For 12 crystals of four elements, the mean nearest-neighbour distance and elastic constant C11 were calculated with PET-OMat-S, using UPET 0.3.1, and are collected in the table.

```
crystal      structure  mean nearest-neighbour distance (Å)  C11 (GPa)
Mn3ZnAl5Cu3       P4mm                                2.591      225.1
Zr3HfAl4N8       P-3m1                                2.144      464.8
Hf2TiMoN4       I4/mmm                                2.176      528.6
Al6Co3Ni2Ag      P-3m1                                2.473      260.4
LiInB2C2         P-3m1                                1.942      517.5
Sr2SnBiP2         P4mm                                2.708       68.0
Al4InAs2P3         R3m                                2.417      130.3
Rb2CuPbBr6       Fm-3m                                2.899       33.2
MgCdNi4O8        I-4m2                                1.944      230.7
TaNbSiC            R3m                                2.326      255.6
CaAl2SiPb         P3m1                                2.684       69.1
Al2Ga3InN6        P31m                                1.947      316.3
```

The largest mean nearest-neighbour distance in the table is found for Rb2CuPbBr6 (2.899 Å), the smallest for LiInB2C2 (1.942 Å). Where the mean nearest-neighbour distance is larger, the elastic constant C11 is usually lower. One exception is given by Hf2TiMoN4 and MgCdNi4O8, with values of mean nearest-neighbour distance of 2.176 Å and 1.944 Å and values of elastic constant C11 of 528.6 GPa and 230.7 GPa. Here the crystal with the larger mean nearest-neighbour distance, Hf2TiMoN4, has the higher elastic constant C11. A similar mean nearest-neighbour distance, 1.942 Å for LiInB2C2 and 1.947 Å for Al2Ga3InN6, is accompanied by a clearly different elastic constant C11: 517.5 GPa and 316.3 GPa respectively. Some of these crystals exist only on paper, and whether all of them can be made is not shown by calculations of this kind.